Calculations with r2SCAN in VASP 6.6.1 supplied the density of states near the Fermi level, degree of spin polarisation near the Fermi level and maximum atomic spin moment shown below for 10 crystals of space group P4/mmm. The mean atomic mass is not a calculated result but follows directly from the formula.

| crystal | mean atomic mass (u) | DOS within 0.2 eV of the Fermi level (states/eV per atom) | degree of spin polarisation (%) | max. spin moment of an atom (μB) |
|---|---|---|---|---|
| Sr2FeBiO6 | 54 | 0.10 | 50.59 | 3.9 |
| La2AlRuO6 | 50 | 0.18 | 68.01 | 0.7 |
| Ba2ZrRuO6 | 56 | 0.21 | 82.71 | 1.5 |
| Al2CoRh | 54 | 0.25 | 48.48 | 0.6 |
| SrTiFe2O6 | 34 | 0.39 | 12.17 | 3.4 |
| Mn2AlCo4Ge | 56 | 0.44 | 61.00 | 3.1 |
| Ti2Al5Co | 36 | 0.46 | 29.82 | 1.4 |
| SrNiO2 | 45 | 0.47 | 62.72 | 0.9 |
| FePd | 81 | 0.62 | 59.77 | 3.2 |
| FeNi3 | 58 | 0.98 | 73.77 | 2.9 |

Within this set, knowing the maximum atomic spin moment of a crystal says little about its degree of spin polarisation near the Fermi level. In this table the largest maximum atomic spin moment belongs to Sr2FeBiO6 (3.9 μB) and the smallest to Al2CoRh (0.6 μB). Splitting the table gives a mean maximum atomic spin moment of 3.4 μB for the 4 crystals that contain iron and of 1.4 μB for all others.